## Volume per atom and lattice parameter c of crystals of space group P-31m

The volume per atom and lattice parameter c of 17 crystals of space group P-31m were computed with PBE in the unnamed code. The table collects the results.

| crystal | volume per atom (Å³) | c (Å) |
|---|---|---|
| Li2SnF6 | 11.3 | 4.6314 |
| ZrW5N6 | 10.5 | 5.8216 |
| HfNb5N6 | 11.1 | 5.8533 |
| Cu2SnF6 | 13.5 | 4.9381 |
| BaSb2O6 | 16.3 | 5.8415 |
| Zr10CuAuSn6 | 21.7 | 5.9149 |
| PbSb2O6 | 15.3 | 5.4762 |
| TiW5N6 | 10.1 | 5.7423 |
| Ti2NbMn3P6 | 14.5 | 5.8493 |
| HfMo5N6 | 10.4 | 5.7238 |
| BaNb2O6 | 15.9 | 5.7197 |
| Hg2SnF6 | 17.7 | 5.0117 |
| SrSb2O6 | 15.1 | 5.4573 |
| Li2VF6 | 10.5 | 4.4654 |
| Li2NbF6 | 11.3 | 4.6588 |
| Ta2C | 13.9 | 4.9316 |
| HfTi5N6 | 10.3 | 5.2751 |

At 21.7 Å³, the volume per atom of Zr10CuAuSn6 is the largest in the set. The volume per atom of TiW5N6 is the smallest, at 10.1 Å³. We find no clear link between the volume per atom and the lattice parameter c here.

PBE usually gives volumes slightly larger than measured, and so densities slightly too low.